We report the band gaps of 18 crystals that contain aluminium, calculated at the HSE06 level with VASP. All structures had been relaxed with PBE before these calculations. The mean atomic mass is not a calculated result but follows directly from the formula.

```
crystal      structure  band gap (eV)  mean atomic mass (u)
Al2SbAs           P3m1            1.0                 62.66
SrTiAl2O6         Imm2            3.7                 28.54
AlGaIn2S6           R3            1.7                 51.87
AlPO4           P3_221            7.4                 20.33
Al2InBN4            Pm            3.4                 29.45
AlGaCu2O4         P2/m            2.8                 35.97
Al12Sb2As9P         Pm            1.9                 53.02
AlInCu2O4         C2/m            2.2                 41.61
YAl2BN4           P3m1            3.0                 26.21
Al2GaP3           P3m1            2.3                 36.10
Al4Bi2SbP         P3m1            0.0                 84.83
AlIn4SbAs6        C222            0.0                 88.13
ScAlN2            C2/m            1.9                 24.99
YSc2AlO6            R3            6.2                 30.18
Y2Al5BN8          P3m1            2.6                 27.22
AlGaInP3          P3m1            1.9                 50.74
Li2Al2TeSe3         C2            3.5                 54.04
Al2Ag2TeSe3         C2            2.0                 79.28
```

Crystals with a larger band gap tend to have a lower mean atomic mass. Li2Al2TeSe3 and ScAlN2 go against this trend: Li2Al2TeSe3 has the larger band gap of the two (3.5 eV against 1.9 eV), yet its mean atomic mass is higher (54.04 u against 24.99 u). The 5 crystals that contain oxygen have a mean band gap of 4.5 eV, compared with 1.9 eV for the rest.